**Calculated work function and density of states near the Fermi level for films with (001) faces**

We calculated the work function and density of states near the Fermi level of 14 films with (001) faces with PBE+rVV10L, using VASP, and collected the results in the table below. The calculations were carried out on structures relaxed with PBEsol.

```
crystal       crystal structure                     film  work function (eV)  DOS within 0.2 eV of the Fermi level (states/eV per atom)
Ta(001)                   Pm-3n                    3.3 Å                4.36                                                      1.878
Co2P(001)                  Pnma                    6.5 Å                4.93                                                      1.347
Ir(001)                     fcc                    9.6 Å                5.68                                                      1.011
RhO2(001)                rutile                    7.7 Å                5.44                                                      0.884
SrRuO3(001)                Pnma                    8.3 Å                4.52                                                      0.869
W(001)                        –    8 Å, W at the surface                4.44                                                      0.816
PtMo(001)                  Pmma                   19.7 Å                5.23                                                      0.798
MoGe2(001)               I4/mmm                   12.3 Å                4.42                                                      0.629
CaSi(001)                  Cmcm                    7.7 Å                3.52                                                      0.474
NiSi(001)                     –  14 Å, Ni at the surface                4.50                                                      0.399
ZrN(001)              rock salt                   15.9 Å                2.35                                                      0.344
ZrSi2(001)                 Cmcm                   11.0 Å                4.31                                                      0.285
Li4RhH4(001)               I4/m                    4.1 Å                3.11                                                      0.241
ScN(001)              rock salt                    8.9 Å                3.55                                                      0.016
```

The data showed a general tendency for the density of states near the Fermi level to be higher where the work function was larger. The comparison of PtMo(001) with Ta(001) ran counter to this: a work function of 5.23 eV against 4.36 eV came with a density of states near the Fermi level of 0.798 states/eV per atom against 1.878 states/eV per atom, so the density of states near the Fermi level of PtMo(001) was lower. A further exception was found for ScN(001) and ZrN(001): ScN(001) had the larger work function (3.55 eV against 2.35 eV), yet its density of states near the Fermi level of 0.016 states/eV per atom was lower than the 0.344 states/eV per atom of ZrN(001). The extremes of the work function were 5.68 eV for Ir(001) and 2.35 eV for ZrN(001). For Ta(001) and W(001), the work function was almost equal (4.36 eV against 4.44 eV), whereas the density of states near the Fermi level differed clearly (1.878 states/eV per atom against 0.816 states/eV per atom).